This table gives the band gap, mean nearest-neighbour distance and effective electron mass of 11 crystals that contain zirconium. The values are results of calculations with GFN1-xTB in tblite 0.8.0.

| crystal | structure | band gap (eV) | mean nearest-neighbour distance (Å) | electron mass (mₑ) |
|---|---|---|---|---|
| ZrSi5N8 | I-4 | 1.845 | 1.779 | 4.133 |
| ZrSi3C4 | Amm2 | 1.216 | 1.957 | 1.751 |
| ZrSi5C6 | R3 | 1.346 | 1.951 | 4.013 |
| ZrSi4GeN8 | R3m | 1.581 | 1.892 | 1.367 |
| ZrSi4C5 | Imm2 | 1.145 | 1.944 | 1.203 |
| ZrSi4GeN8 | I-4 | 2.094 | 1.780 | 4.130 |
| ZrSi4GeN8 | F-43m | 1.958 | 1.928 | 0.418 |
| ZrSi4C5 | R3m | 0.889 | 1.959 | 2.190 |
| ZrSi4GeN8 | C2/m | 0.875 | 1.853 | 0.351 |
| ZrSi8SnC10 | R3m | 0.529 | 1.947 | 4.247 |
| ZrSi3C4 | P3m1 | 0.884 | 1.963 | 3.223 |

The effective electron mass reaches its maximum for ZrSi8SnC10 and its minimum for ZrSi4GeN8 (C2/m). The two values are 4.247 mₑ and 0.351 mₑ. In this table, the effective electron mass and the band gap show no clear relation. We may divide the table into two groups. The 4 crystals that contain germanium have a mean effective electron mass of 1.567 mₑ. The others have one of 2.966 mₑ.